## Band gap and electron affinity of films with (11-20) faces

We calculated the band gap and electron affinity of 12 films with (11-20) faces with LDA, using SIESTA 5.4.2, and collected the results in the table below. The crystal structures were relaxed beforehand with PBE.

```
crystal,crystal structure,film,band gap (eV),electron affinity (eV)
Sr2H3I(11-20),P-3m1,6.4 Å,2.54,1.250
KCaCO3F(11-20),P-6m2,5.2 Å,4.18,1.527
AlBN2(11-20),R3m,5.7 Å,2.67,2.937
ScAlO3(11-20),R3c,10.2 Å,3.76,3.203
SiGe(11-20),P3m1,"7.9 Å, H-capped",1.20,3.472
In5AsP4(11-20),R3m,4.2 Å,1.79,3.711
Al2PN(11-20),P3m1,7.0 Å,1.46,3.939
Al2InN3(11-20),P3m1,9.8 Å,1.19,4.263
InAs(11-20),wurtzite,8.7 Å,1.00,4.272
InAlN2(11-20),P3m1,8.3 Å,0.96,4.501
AlInCu2Se4(11-20),P-3m1,5.9 Å,1.02,4.650
AlInS3(11-20),R3c,6.4 Å,1.06,5.131
```

As a rule, a larger band gap comes with a smaller electron affinity here, with some exceptions. ScAlO3(11-20) and Sr2H3I(11-20) go against this. ScAlO3(11-20) has the larger band gap (3.76 eV against 2.54 eV), yet its electron affinity is larger (3.203 eV against 1.250 eV). KCaCO3F(11-20) has the largest band gap in the table, at 4.18 eV. InAlN2(11-20) has the smallest band gap, at 0.96 eV.